# Calculated volume per atom and density of crystals that contain antimony

This page collects calculated volume per atom and density for 6 crystals that contain antimony. The calculations were carried out in VASP at the PBEsol level. The mean atomic mass is derived from the formula of each crystal rather than calculated.

```
crystal,mean atomic mass (u),volume per atom (Å³),density (g/cm³)
Al2SbP3 (R-3m),44.8,18.4,4.041
NbSb2 (C2/m),112.1,22.2,8.403
InSb (rock salt),118.3,27.5,7.138
LaAgSb2 (P4/nmm),122.6,25.5,7.969
La4Ag3AuSb8 (P-42m),128.1,25.5,8.358
PbSb (rock salt),164.5,30.7,8.888
```

The highest density in the table is found for PbSb (8.888 g/cm³), the lowest for Al2SbP3 (4.041 g/cm³). A tendency can be seen for the mean atomic mass to be higher in crystals whose density is higher. An exception is found for NbSb2 and LaAgSb2: the density of NbSb2 is higher (8.403 g/cm³ against 7.969 g/cm³), yet its mean atomic mass is lower (112.1 u against 122.6 u). LaAgSb2 is less dense than NbSb2 even though its atoms are heavier. This is because they take up more room, with a volume per atom of 25.5 Å³ against 22.2 Å³. Since density is the mean atomic mass divided by the volume per atom, the larger volume outweighs the heavier atoms.